The rows hold 14 crystals that contain tungsten. Their mean nearest-neighbour distance and density are calculated values, obtained with PBE in CP2K. The mean atomic mass was not computed. It is read off the chemical formula. A calculation like this says nothing about synthesis. Some of these crystals exist only on paper.

| crystal | mean atomic mass (u) | mean nearest-neighbour distance (Å) | density (g/cm³) |
|---|---|---|---|
| W3SO12 (Pmmm) | 48 | 1.7978 | 6.407 |
| WSi2C3 (Imm2) | 46 | 1.9115 | 6.749 |
| TiWO4 (Pnc2) | 49 | 1.9542 | 7.480 |
| WC (P6_3mc) | 98 | 2.0040 | 12.786 |
| Ta3WO8 (Pmmm) | 71 | 2.0084 | 10.168 |
| Ba2NiWO6 (Fm-3m) | 61 | 2.1483 | 7.493 |
| Ba2CdWO6 (Fm-3m) | 67 | 2.1802 | 7.299 |
| TaW2N3 (P-6m2) | 98 | 2.2020 | 15.683 |
| WP (zinc blende) | 107 | 2.3464 | 8.968 |
| TaWMoAs3 (Amm2) | 114 | 2.5850 | 11.239 |
| ZrWSi2Ge2 (C2) | 79 | 2.5978 | 8.164 |
| Ta2VW3 (Cmmm) | 161 | 2.7014 | 16.478 |
| NbW2Mo (Imm2) | 139 | 2.7609 | 14.002 |
| TaW3 (R-3m) | 183 | 2.7872 | 17.965 |

At the top for mean nearest-neighbour distance stands TaW3, with 2.7872 Å. At the bottom stands W3SO12, with 1.7978 Å. Mean atomic mass and mean nearest-neighbour distance go together, as a rule. A higher mean atomic mass mostly comes with a larger mean nearest-neighbour distance. WC and Ba2CdWO6 go against this. WC has the higher mean atomic mass (98 u against 67 u) but the smaller mean nearest-neighbour distance (2.0040 Å against 2.1802 Å).